This table holds calculated values for 10 point defects in crystals that contain titanium. It gives their change in volume per atom and distance to the site's neighbours. PET-OMat-S in UPET 0.3.1 was used.

| crystal | crystal structure | defect | change in volume (%) | mean distance to neighbours (Å) |
|---|---|---|---|---|
| Zr3TiO8 | P-43m | Nb-doped, cell of 48 atoms | 0.36 | 1.913 |
| HfTiO4 | P2_1/m | 6.25% F | 0.62 | 2.034 |
| Ti2O | CdI2 type | 11.1% N | 0.12 | 2.103 |
| Ti7TaC4 | R3m | Nb-doped, cell of 48 atoms | 0.08 | 2.166 |
| Ti3PbO8 | Cmmm | In-doped, cell of 48 atoms | -0.37 | 2.169 |
| TiMoN2 | P-6m2 | 11.1% Sb | 1.97 | 2.313 |
| Ti5NbC3N3 | Cm | 11.1% Se | 4.47 | 2.435 |
| TiCo2Sn | Heusler | Al-doped, cell of 32 atoms | -1.42 | 2.552 |
| ZrTiSi2 | P2_1/m | 25% Zn, +1% biaxial strain in the (100) plane | 1.64 | 2.706 |
| TiCu4W | F-43m | 12.5% Ta | 0.44 | 2.890 |

The change in volume per atom is largest for Ti5NbC3N3 with 11.1% Se (4.47 %) and smallest for Al-doped TiCo2Sn (-1.42 %). No clear tendency connects the distance to the site's neighbours with the change in volume per atom in these crystals.